Band gap and effective electron mass in a set of crystals that contain strontium

The values in the following table are band gap and effective electron mass for 6 crystals that contain strontium, all computed with GLLB-SC in GPAW 26.7.0. These calculations start from structures relaxed earlier with HSE06.

\begin{tabular}{lrr}
\hline
crystal & band gap (eV) & electron mass (mₑ) \\
\hline
SrHfO3 (I4/mcm) & 7.182 & 0.686 \\
SrSnO3 (Imma) & 4.019 & 0.343 \\
SrSnO3 (cubic perovskite) & 3.655 & 0.256 \\
SrSe (CsCl type) & 3.251 & 0.421 \\
SrCa2AsN (P4/mmm) & 1.754 & 0.238 \\
SrCa2SbN (P4/mmm) & 1.569 & 0.248 \\
\hline
\end{tabular}

Of all entries, SrHfO3 shows the largest band gap (7.182 eV) and SrCa2SbN the smallest (1.569 eV). Crystals with a larger effective electron mass tend to have a larger band gap as well, though not in every case. The tendency does not hold for SrSe and SrSnO3 (Imma). Although SrSe has the larger effective electron mass, 0.421 mₑ compared with 0.343 mₑ, its band gap of 3.251 eV is smaller than the 4.019 eV of SrSnO3 (Imma). Among the 3 crystals that contain oxygen, the mean band gap is 4.952 eV, compared with 2.191 eV for the remaining ones.